This section looks at 8 sheets that contain bismuth. For each of them, the electron affinity, band gap and ionisation energy were calculated with HSE06@PBE, using GPAW 26.7.0. For the relaxation of the crystal structures, PBE+D3(BJ) was used, a different method from the one behind these values.

```
crystal                             form  electron affinity (eV)  band gap (eV)  ionisation energy (eV)
LiBiCl4                         3 layers                     4.3          3.771                     8.1
CdBiClO2                    single layer                     3.5          4.261                     7.8
Bi2S3        parallel, S over a deeper S                     5.1          1.269                     6.4
Bi2TeSe2            parallel, Se over Se                     4.5          1.442                     5.9
LaBiS2O                         2 layers                     4.4          1.017                     5.4
BiSb3Te2Se4                     2 layers                     4.5          0.836                     5.4
Bi2Te3                          2 layers                     4.2          0.846                     5.1
BiSb3Te5Se                      2 layers                     4.2          0.570                     4.8
```

The band gap and the ionisation energy seem to follow each other: in most cases, a crystal with a larger band gap also has a higher ionisation energy. CdBiClO2 departs from this tendency: its band gap is larger than that of LiBiCl4 (4.261 eV against 3.771 eV), yet its ionisation energy is lower (7.8 eV against 8.1 eV). A mean ionisation energy of 5.3 eV is found for the 4 crystals that contain tellurium, while the other crystals have a mean of 6.9 eV. The highest ionisation energy is found for LiBiCl4 and the lowest for BiSb3Te5Se, with values of 8.1 eV and 4.8 eV.